**Calculated maximum zone-centre phonon frequency without LO shift, elastic constant C33 and elastic constant C11 for crystals of space group P3m1**

All values in the table come from LDA calculations in CP2K, and they cover the maximum zone-centre phonon frequency without LO shift, elastic constant C33 and elastic constant C11 of 13 crystals of space group P3m1.

```
crystal	max. phonon at Γ, no LO shift (cm⁻¹)	C33 (GPa)	C11 (GPa)
InBSbN	865.0	248.94	187.28
SnPbCS	660.5	31.58	171.10
GeSn2C	536.5	184.56	129.24
GaAlP2	445.3	191.31	164.57
Ti2Se3S	368.2	56.86	136.25
GaIn2SbP2	351.8	125.83	117.32
Al3Bi2As	351.7	107.30	96.49
Zr2SeS3	343.6	51.62	141.29
Al2InSb3	325.3	102.81	95.58
AlIn2Sb2As	319.1	101.06	92.49
Bi2SbSe3	186.6	56.78	95.13
Hg4TeSe3	181.6	85.98	72.35
Ge2SnTe2Se	177.7	52.51	103.62
```

Where the elastic constant C11 is higher, the maximum zone-centre phonon frequency without LO shift tends to be higher too. Ge2SnTe2Se and AlIn2Sb2As go the other way. The elastic constant C11 is 103.62 GPa for Ge2SnTe2Se and 92.49 GPa for AlIn2Sb2As, so higher for Ge2SnTe2Se, but the maximum zone-centre phonon frequency without LO shift of Ge2SnTe2Se is lower, 177.7 cm⁻¹ against 319.1 cm⁻¹. The 5 crystals that contain selenium have a mean maximum zone-centre phonon frequency without LO shift of 251.5 cm⁻¹, and the others one of 481.9 cm⁻¹.